**Computed density of states near the Fermi level, work function and mean nearest-neighbour distance for films with (010) faces that contain nitrogen**

Calculations with PBE, run in the unnamed plane-wave code, provide the density of states near the Fermi level, work function and mean nearest-neighbour distance of the 14 films with (010) faces that contain nitrogen below.

```
crystal         crystal structure                     film  DOS within 0.2 eV of the Fermi level (states/eV per atom)  work function (eV)  mean nearest-neighbour distance (Å)
VW2N3(010)                   Amm2                    5.7 Å                                                        0.6               4.495                               2.0565
Ta6CN5(010)                  Amm2                    4.6 Å                                                        1.0               4.428                               2.0180
Ta3CN2(010)                  Amm2                    4.6 Å                                                        1.1               4.300                               2.0263
W2MoN3(010)                    Cm                    4.3 Å                                                        0.7               4.297                               2.0918
AlInB2N4(010)                   –  10 Å, In at the surface                                                        0.2               4.096                               1.6902
TaNb2N3(010)                 Amm2                    4.4 Å                                                        1.0               3.935                               2.1150
HfNbN2(010)                  C2/m                    6.1 Å                                                        0.6               3.888                               2.1052
ZrHfN2(010)                  C2/m                    7.9 Å                                                        0.6               3.860                               2.1722
ZrTi7N4(010)                 Amm2                    7.0 Å                                                        0.9               3.561                               2.0448
Ti3WCN(010)                  Imm2                    4.3 Å                                                        0.8               3.485                               2.0587
Zr3TiN2(010)                 Amm2                   11.5 Å                                                        0.8               3.351                               2.1771
TaNb2CN2(010)                Imm2                    8.8 Å                                                        0.4               3.066                               2.1477
Hf2TiCN2(010)                Imm2                   11.3 Å                                                        0.4               2.717                               2.1784
Zr2Ti2VN5(010)               Immm                    4.4 Å                                                        0.6               2.701                               2.1093
```

The table shows a tendency for the work function to be smaller when the mean nearest-neighbour distance is larger. Against the trend, the work function of VW2N3(010) is larger than that of AlInB2N4(010), 4.495 eV against 4.096 eV, although its mean nearest-neighbour distance is larger, 2.0565 Å against 1.6902 Å. No crystal here exceeds VW2N3(010) in work function (4.495 eV), and none falls below Zr2Ti2VN5(010) (2.701 eV).